## Films that contain mercury compared by minimum direct gap and electron affinity

Here we compare 16 films that contain mercury by their minimum direct gap and electron affinity. All values come from calculations with PBEsol in VASP 6.6.1.

```
crystal,crystal structure,film,minimum direct gap (eV),electron affinity (eV)
MgBeHgS3(11-20),P3m1,5.8 Å,2.12,3.73
ZnCd2HgO4(11-20),P3m1,5.2 Å,1.13,4.70
HgSnN2(11-20),R3m,7.1 Å,0.52,4.89
MgHg2Te3(100),I-4m2,6.9 Å,1.06,4.02
HgS(110),zinc blende,12.5 Å,0.41,5.12
CdHgS2(11-20),R3m,4.1 Å,1.62,4.11
Mg3HgSe2S2(11-20),P3m1,10.4 Å,1.76,4.14
Mg3HgTe2S2(11-20),P3m1,4.3 Å,2.61,3.28
CdHg2Te3(010),Imm2,6.9 Å,1.02,4.10
ZnHg3Te2Se2(010),Cm,10.9 Å,0.55,4.53
Hg2TeSe(110),Pmc2_1,11.6 Å,0.34,4.73
Cd4HgS5(11-20),R3m,6.2 Å,1.52,4.26
KHgS(001),C2/m,7.1 Å,1.35,1.94
RbHgSe(001),–,"7 Å, Rb at the surface",1.13,1.96
ZnHg4Se5(11-20),R3m,8.5 Å,0.72,4.66
Cd4HgTe5(100),Imm2,9.2 Å,1.22,3.98
```

- Of all entries, HgS(110) has the largest electron affinity, at 5.12 eV, and KHgS(001) the smallest electron affinity, at 1.94 eV.
- In most cases, a crystal with a larger electron affinity shows a smaller minimum direct gap.
- Compare Mg3HgSe2S2(11-20) with RbHgSe(001): the electron affinity is 4.14 eV for Mg3HgSe2S2(11-20) and 1.96 eV for RbHgSe(001), while the minimum direct gap is 1.76 eV and 1.13 eV. So the crystal with the larger electron affinity here has the larger minimum direct gap.
- Compare Cd4HgS5(11-20) with MgHg2Te3(100) as well. Here the larger electron affinity belongs to Cd4HgS5(11-20) (4.26 eV, while MgHg2Te3(100) has 4.02 eV), and still Cd4HgS5(11-20) shows a larger minimum direct gap, namely 1.52 eV against 1.06 eV.